## Worked example: electron affinity and ionisation energy of films with (110) faces

The electron affinity and ionisation energy of 6 films with (110) faces appear in the table that follows. They come from calculations with PW91, carried out in PySCF. It should be borne in mind that the atomic positions and cell shapes come from a prior relaxation with PBE.

| crystal | crystal structure | film | electron affinity (eV) | ionisation energy (eV) |
|---|---|---|---|---|
| SnPbTe2(110) | P4/mmm | 19.4 Å | 3.73 | 4.40 |
| AlSb(110) | zinc blende | 6.6 Å | 4.87 | 4.90 |
| InCuSe2(110) | I-42d | 6.2 Å | 4.33 | 5.20 |
| CdTe(110) | zinc blende | 7.0 Å | 3.73 | 5.31 |
| Rb2BrCl(110) | P4/mmm | 5.8 Å | 1.67 | 5.50 |
| SnSe2(110) | I-42d | 8.9 Å | 4.91 | 6.15 |

Looking down the ionisation energy column, the values run from 4.40 eV for SnPbTe2(110) up to 6.15 eV for SnSe2(110). In this table there is no clear relation between the ionisation energy and the electron affinity.